### Crystals of three elements: calculated formation energies

We calculated the formation energies of 18 crystals of three elements with PBEsol in Quantum ESPRESSO 7.5. The table gives the values. The mean atomic mass was taken from the chemical formula and was not calculated.

```json
[
  {"crystal": "CsAuI3", "structure": "I4/mmm", "formation energy (eV/atom)": -0.9094, "mean atomic mass (u)": 142.1},
  {"crystal": "Bi2P2Te3", "structure": "R-3m", "formation energy (eV/atom)": 0.1170, "mean atomic mass (u)": 123.2},
  {"crystal": "NiAg5Sn2", "structure": "Pmmn", "formation energy (eV/atom)": -0.0035, "mean atomic mass (u)": 104.4},
  {"crystal": "Ba2SiGe", "structure": "Amm2", "formation energy (eV/atom)": -0.5608, "mean atomic mass (u)": 93.8},
  {"crystal": "Ta5NbN6", "structure": "R3", "formation energy (eV/atom)": -0.9145, "mean atomic mass (u)": 90.1},
  {"crystal": "Hf4CrN5", "structure": "I4/m", "formation energy (eV/atom)": -1.6485, "mean atomic mass (u)": 83.6},
  {"crystal": "HfNb2Si3", "structure": "Cmmm", "formation energy (eV/atom)": -0.4325, "mean atomic mass (u)": 74.8},
  {"crystal": "Rb3LiGe4", "structure": "Pnma", "formation energy (eV/atom)": -0.2519, "mean atomic mass (u)": 69.2},
  {"crystal": "ScTi6W", "structure": "P-6m2", "formation energy (eV/atom)": 0.1085, "mean atomic mass (u)": 64.5},
  {"crystal": "MgHgO2", "structure": "R3m", "formation energy (eV/atom)": -1.3986, "mean atomic mass (u)": 64.2},
  {"crystal": "GaIn3N4", "structure": "P3m1", "formation energy (eV/atom)": -0.1205, "mean atomic mass (u)": 58.8},
  {"crystal": "Na3Ag3P2", "structure": "Pmmm", "formation energy (eV/atom)": 0.0691, "mean atomic mass (u)": 56.8},
  {"crystal": "TiWO5", "structure": "Pmc2_1", "formation energy (eV/atom)": -2.4070, "mean atomic mass (u)": 44.5},
  {"crystal": "LaHO2", "structure": "P2_1/m", "formation energy (eV/atom)": -2.6520, "mean atomic mass (u)": 43.0},
  {"crystal": "FeNiB2", "structure": "Pmc2_1", "formation energy (eV/atom)": -0.3982, "mean atomic mass (u)": 34.0},
  {"crystal": "NaCuO4", "structure": "Amm2", "formation energy (eV/atom)": -0.0476, "mean atomic mass (u)": 25.1},
  {"crystal": "Li7AgO4", "structure": "P2/m", "formation energy (eV/atom)": -1.4188, "mean atomic mass (u)": 18.4},
  {"crystal": "B8P3N5", "structure": "Cm", "formation energy (eV/atom)": -0.5433, "mean atomic mass (u)": 15.6}
]
```

Within this set, knowing the formation energy of a crystal said little about its mean atomic mass. The highest formation energy in the table was found for Bi2P2Te3 (0.1170 eV/atom), the lowest formation energy for LaHO2 (-2.6520 eV/atom).